The table lists the mean nearest-neighbour distance and surface energy of 10 films that contain oxygen, calculated with PET-OMat-S+D3(BJ) in UPET 0.3.1.

```
crystal          crystal structure    film  mean nearest-neighbour distance (Å)  surface energy (J/m²)
Gd2O3(11-20)                 P-3m1   3.7 Å                               2.1570                    1.4
Sc2O3(0001)                  P-3m1  16.7 Å                               2.1102                    0.8
Cu2O(111)                    Pn-3m   7.3 Å                               1.8397                    1.2
ZrTiO4(001)                   P2/c   7.7 Å                               1.9365                    1.2
TiO2(001)                 I4_1/amd  14.3 Å                               1.9404                    1.3
Zn2CuAs2O8(001)                P-1  18.8 Å                               1.7728                    0.5
LiTaO3(010)                   Cmcm   3.8 Å                               1.9144                    3.0
In2O3(10-11)                  R-3c   9.2 Å                               2.0830                    1.7
MgTa2O6(001)              P4_2/mnm   9.2 Å                               1.8970                    2.2
Ba2SO(11-20)                  R-3m   8.3 Å                               2.6505                    0.6
```

The surface energy ranges from 0.5 J/m² for Zn2CuAs2O8(001) to 3.0 J/m² for LiTaO3(010). Across these crystals, mean nearest-neighbour distance and surface energy vary without a clear connection.